Listed below are 11 crystals that contain phosphorus together with their elastic constant C33 and maximum zone-centre phonon frequency without LO shift, as calculated with PET-OMAD-S using UPET.

<table>
<tr><th>crystal</th><th>structure</th><th>C33 (GPa)</th><th>max. phonon at Γ, no LO shift (cm⁻¹)</th></tr>
<tr><td>AlB3P4</td><td>P3m1</td><td>347.62</td><td>737.0</td></tr>
<tr><td>Ga2PN</td><td>P3m1</td><td>244.24</td><td>549.9</td></tr>
<tr><td>Sc2Cd2P2C</td><td>P-6m2</td><td>216.66</td><td>611.0</td></tr>
<tr><td>In2PN</td><td>R3m</td><td>170.86</td><td>487.5</td></tr>
<tr><td>Al8AsP7</td><td>R3m</td><td>154.46</td><td>463.6</td></tr>
<tr><td>LaScP</td><td>I4/mmm</td><td>129.33</td><td>325.4</td></tr>
<tr><td>BaIr2P2</td><td>I4/mmm</td><td>110.56</td><td>407.1</td></tr>
<tr><td>Ga3As2P</td><td>I-4m2</td><td>102.20</td><td>341.0</td></tr>
<tr><td>Ga3BiP2</td><td>I-4m2</td><td>91.40</td><td>329.1</td></tr>
<tr><td>BaFe2P2</td><td>I4/mmm</td><td>87.63</td><td>419.3</td></tr>
<tr><td>Ca2TiGeP4</td><td>I-4</td><td>31.72</td><td>401.1</td></tr>
</table>

Among these crystals, AlB3P4 has the highest maximum zone-centre phonon frequency without LO shift, at 737.0 cm⁻¹, and LaScP the lowest, at 325.4 cm⁻¹. Crystals with a higher maximum zone-centre phonon frequency without LO shift tend to have a higher elastic constant C33 as well. The comparison of BaFe2P2 with LaScP departs from the trend: the maximum zone-centre phonon frequency without LO shift is 419.3 cm⁻¹ for BaFe2P2 and 325.4 cm⁻¹ for LaScP, but the elastic constant C33 is 87.63 GPa and 129.33 GPa, so BaFe2P2 has the lower value.